Here are 9 crystals of space group P-3m1 that contain silicon with their densities of states near the Fermi level. These values come from PBEsol calculations run in SIESTA. Before these calculations, the structures had been relaxed with a different method, PBE. The mean atomic mass isn't a calculated result. It follows directly from the chemical formula.

```
crystal    DOS within 0.2 eV of the Fermi level (states/eV per atom)  mean atomic mass (u)
Fe2Si                                                          0.619                  46.6
CdCu2SiO4                                                      0.450                  41.4
VCo2Si6                                                        0.391                  37.5
ZnCu2SiO4                                                      0.381                  35.6
Co2RuSi6                                                       0.362                  43.0
ZrCo2Si6                                                       0.308                  42.0
Ni2PtSi6                                                       0.307                  53.4
Co2PdSi6                                                       0.248                  43.6
Co2NiSi6                                                       0.230                  38.3
```

Density of states near the Fermi level and mean atomic mass don't seem to be connected in any obvious way here.